# Debye temperature and shear modulus computed for crystals that contain germanium

Calculated quantities: Debye temperature and shear modulus. Set: 12 crystals that contain germanium. Method: r2SCAN. Program: GPAW.

```
crystal,structure,elastic Debye temperature (K),shear modulus (GPa)
NbGe2,P6_222,494.7,118.3
HfNiGe,half-Heusler,388.8,93.2
Si3Ge,Cmcm,548.4,65.8
LiGaGe,half-Heusler,382.4,43.0
ZnGeSbP,I2_12_12_1,324.2,40.4
GeSnS2,P4/mmm,322.8,36.0
Ga2GeSe,I-42d,304.8,35.6
CaMgGe,half-Heusler,365.6,31.6
GeSn,rock salt,224.8,25.1
Cu2Ge,antifluorite,241.5,23.0
CsGeI3,cubic perovskite,158.3,12.9
GeSnS4,I-4,208.2,11.8
```

The largest value of shear modulus is found for NbGe2, the smallest for GeSnS4. The two values are 118.3 GPa and 11.8 GPa. The data show a tendency for a higher Debye temperature to go with a higher shear modulus. CaMgGe and GeSnS2 deviate from this tendency. CaMgGe has the higher Debye temperature of the two (365.6 K against 322.8 K), yet its shear modulus is lower than that of GeSnS2 (31.6 GPa against 36.0 GPa). HfNiGe and LiGaGe have nearly the same Debye temperature (388.8 K and 382.4 K) but clearly different shear moduli (93.2 GPa and 43.0 GPa).